### Comparing crystals of space group I4/mcm by formation energies

The following table holds results for 9 crystals of space group I4/mcm, namely their formation energies. These were computed with r2SCAN in GPAW 26.7.0. The mean atomic mass in the table is not a result of the calculations. It follows directly from the chemical formula.

| crystal | mean atomic mass (u) | formation energy (eV/atom) |
|---|---|---|
| CoGe2 | 68 | 0.03 |
| W2Si | 132 | −0.14 |
| RhPb2 | 172 | −0.14 |
| Ni2B | 43 | −0.28 |
| InTe | 121 | −0.38 |
| Ti2Rh | 66 | −0.48 |
| InSe | 97 | −0.56 |
| InS | 73 | −0.59 |
| BaPbO3 | 79 | −1.92 |

At 0.03 eV/atom, the formation energy of CoGe2 is the highest in this set, while BaPbO3 has the lowest formation energy, −1.92 eV/atom. In this table, the mean atomic mass and the formation energy show no clear relation to each other. The formation energy increases at each step of the series InS −0.59 eV/atom, InSe −0.56 eV/atom, InTe −0.38 eV/atom. In this series, one element moves down a group while the rest stay the same.